### Computed band gap and electron affinity for films that contain phosphorus

Listed below are the band gap and electron affinity of 11 films that contain phosphorus, as calculated with PBEsol in VASP 6.6.1.

```
crystal             crystal structure                    film  band gap (eV)  electron affinity (eV)
GaAlP2(110)                     I-42d                   5.8 Å           0.39                    5.17
In3Sb2P(10-10)                      –  12 Å, P at the surface           0.38                    4.54
Ga2InAsP2(010)                   Imm2                  18.0 Å           0.53                    4.46
AlGa2As2P(010)                   Imm2                   7.9 Å           0.97                    4.22
AlGa3As2P2(010)                    Cm                   7.9 Å           1.05                    4.21
AlSiP3(001)                      Pnma                   6.1 Å           1.13                    4.04
AlIn2Sb2P(010)                   Imm2                   4.4 Å           0.59                    3.99
AlGa2In2P5(010)                  Imm2                   4.0 Å           1.60                    3.80
AlGaInSb2P(110)                C222_1                   5.7 Å           0.66                    3.76
Li3PS4(100)                     I-42m                   8.3 Å           2.05                    3.70
Ga2In3As3P2(11-20)                R3m                   4.1 Å           1.60                    3.69
```

The band gap is largest for Li3PS4(100) (2.05 eV) and smallest for In3Sb2P(10-10) (0.38 eV). Crystals with a larger band gap tend to have a smaller electron affinity. The tendency does not hold for AlSiP3(001) and AlGaInSb2P(110). With a band gap of 1.13 eV, AlSiP3(001) exceeds AlGaInSb2P(110) (0.66 eV), but its electron affinity, 4.04 eV, is larger than that of AlGaInSb2P(110), 3.76 eV. When the table is divided into the 3 crystals that contain antimony and the others, mean band gaps of 0.54 eV and 1.17 eV are found, respectively.